# Calculated volume per atom and band gap for crystals of space group Fm-3m

So what we're looking at is volume per atom and band gap for 8 crystals of space group Fm-3m, all calculated with rSCAN in GPAW.

| crystal | volume per atom (Å³) | band gap (eV) |
|---|---|---|
| AgPb3 | 27.7 | 0.00 |
| SrMg3 | 28.5 | 0.00 |
| TiSnH6 | 12.9 | 0.00 |
| LaMg3 | 26.4 | 0.00 |
| Sc6Ga2O | 18.5 | 0.00 |
| CaMg3 | 26.1 | 0.00 |
| Ba2ScTaO6 | 14.0 | 3.58 |
| Ca2ScTaO6 | 12.8 | 3.72 |

There's a tendency here in the other direction. Where the band gap is larger, the volume per atom is usually smaller. Not every crystal fits, though. Ba2ScTaO6 has a band gap of 3.58 eV against 0.00 eV for TiSnH6, but its volume per atom, at 14.0 Å³, is larger than the 12.9 Å³ of TiSnH6.

For volume per atom, the two ends are SrMg3 at 28.5 Å³ and Ca2ScTaO6 at 12.8 Å³. Take the 3 crystals that contain magnesium. Their mean volume per atom is 27.0 Å³. For the remaining crystals it's 17.2 Å³.